### Crystals of space group Cmmm that contain oxygen: minimum direct gap and effective hole mass

Using GLLB-SC in GPAW, the minimum direct gap and effective hole mass were calculated for 8 crystals of space group Cmmm that contain oxygen, and these values make up the table below. All calculations were done on structures that had previously been relaxed with PBEsol. The column for mean atomic mass follows from the formula alone and is therefore not a calculated result.

\begin{tabular}{lrrr}
\hline
crystal & minimum direct gap (eV) & hole mass (mₑ) & mean atomic mass (u) \\
\hline
HfTiO4 & 4.37 & 2.415 & 48.4 \\
HfSiGe2O8 & 4.49 & 2.069 & 40.0 \\
SiGeO4 & 5.37 & 1.379 & 27.5 \\
TaAsO4 & 2.19 & 1.766 & 53.3 \\
Si3GeO8 & 6.42 & 1.579 & 23.7 \\
HfSiO4 & 4.54 & 2.042 & 45.1 \\
SnSiO4 & 4.49 & 1.619 & 35.1 \\
Ta2O5 & 5.01 & 2.583 & 63.1 \\
\hline
\end{tabular}

The mean atomic mass and the effective hole mass appear to be linked, since a higher mean atomic mass generally comes with a larger effective hole mass in this set. One exception can be seen when comparing TaAsO4 with HfSiGe2O8. Although TaAsO4 has the higher mean atomic mass (53.3 u against 40.0 u), its effective hole mass of 1.766 mₑ is smaller than that of HfSiGe2O8, which is 2.069 mₑ. A mean effective hole mass of 1.738 mₑ is found for the 5 crystals that contain silicon, against 2.255 mₑ for all the others. At 2.583 mₑ, the effective hole mass of Ta2O5 is the largest in the table, whereas SiGeO4 has the smallest effective hole mass, with 1.379 mₑ.